Computed mean nearest-neighbour distance and elastic constant C12 for crystals of space group P4/mmm that contain fluorine

This table holds mean nearest-neighbour distance and elastic constant C12 for 12 crystals of space group P4/mmm that contain fluorine. The calculations used SevenNet-l3i5 as implemented in SevenNet 0.13.0.

| crystal | mean nearest-neighbour distance (Å) | C12 (GPa) |
|---|---|---|
| NbSF2 | 2.151 | 2.3 |
| NbSeF2 | 2.183 | 6.0 |
| NbTeF2 | 2.238 | 19.6 |
| Mg2SnPF3 | 2.420 | 24.5 |
| K2ReCl2F4 | 2.452 | 27.0 |
| RbKMg2F6 | 2.207 | 39.7 |
| Ag2ClF | 2.577 | 40.1 |
| RbKZn2F6 | 2.243 | 46.6 |
| CuAgF2 | 2.400 | 63.9 |
| RbNb4O5F | 2.206 | 75.4 |
| DyBi2O4F | 2.382 | 86.8 |
| TaNbO4F2 | 1.976 | 223.7 |

Knowing the mean nearest-neighbour distance of a crystal here does not tell much about its elastic constant C12. Across the table, the elastic constant C12 ranges from 2.3 GPa for NbSF2 to 223.7 GPa for TaNbO4F2.

These results say nothing about whether all the crystals can be made. Some exist only in calculations.